# Computed values of volume per atom, formation energy and density for crystals that contain selenium

The following table contains volume per atom, formation energy and density for 17 crystals that contain selenium. The values were calculated with MACE 0.3.16 at the MACE-MPA-0 level.

| crystal | structure | volume per atom (Å³) | formation energy (eV/atom) | density (g/cm³) |
|---|---|---|---|---|
| Zn2PbSe3 | Immm | 22.91 | -0.40 | 6.9 |
| Ta3Se3S | Cm | 19.08 | -0.69 | 10.1 |
| Pb3TeSe2 | C2/c | 32.01 | -0.51 | 7.8 |
| La8Se3N4O3 | Pm | 22.71 | -2.17 | 5.9 |
| In2SeS | Pmn2_1 | 27.03 | -0.49 | 5.2 |
| ZnIn2Se4 | spinel | 25.73 | -0.55 | 5.6 |
| TiSe2 | Pbcn | 22.36 | -0.97 | 5.1 |
| Ge2PbSe3 | Immm | 25.20 | -0.30 | 6.5 |
| Th2P2SeS | P2_1/m | 22.08 | -1.50 | 8.0 |
| SiSe2 | C2 | 32.10 | -0.28 | 3.2 |
| Cu3SbSe4 | I-42m | 23.61 | -0.19 | 5.5 |
| Hf3SnSe8 | P2 | 25.64 | -0.93 | 6.9 |
| Cd2PbSeS2 | P3m1 | 30.13 | -0.52 | 5.3 |
| LiY3TeSeS3 | P-6 | 37.34 | -1.43 | 2.8 |
| Rb4ZrSe4 | P-43m | 37.88 | -1.24 | 3.6 |
| Ca2YInSe5 | Cmc2_1 | 26.61 | -1.52 | 4.7 |
| TiCrSe2 | P-3m1 | 18.26 | -0.70 | 5.9 |

Among the crystals listed, Cu3SbSe4 has the highest formation energy, at -0.19 eV/atom, and La8Se3N4O3 the lowest, at -2.17 eV/atom. No clear relation between the volume per atom and the formation energy is apparent in this table.